# Results for crystals of space group C222: Debye temperature, shear modulus and density

For 9 crystals of space group C222 I calculated the Debye temperature, shear modulus and density with SevenNet-l3i5, using SevenNet, and the following table sets out the results.

```
crystal      elastic Debye temperature (K)  shear modulus (GPa)  density (g/cm³)
HfTa2Ge6                            335.96                72.24           10.665
W2MoSi6                             417.73                76.33            8.568
Ta2NbSi6                            441.02                82.50            7.814
NiPdSn8                             128.71                 9.32            7.724
YCoNi3B                             412.40                61.10            7.479
Hf3NbO8                             295.08                33.08            7.418
Zr2CoNi3Si4                         419.07                57.40            6.393
AlIn5Sb2As4                         202.69                18.68            5.160
Al5InSb2As4                         271.98                24.38            4.072
```

If we sort the table by density, Al5InSb2As4 comes at one end with 4.072 g/cm³ and HfTa2Ge6 at the other with 10.665 g/cm³. Broadly, I see shear modulus and density rising and falling together here, in the sense that a higher shear modulus tends to come with a higher density. I would point to Zr2CoNi3Si4 and NiPdSn8 as a case that goes against this. Although Zr2CoNi3Si4 has the higher shear modulus (57.40 GPa, compared with 9.32 GPa), its density (6.393 g/cm³) is lower than that of NiPdSn8 (7.724 g/cm³).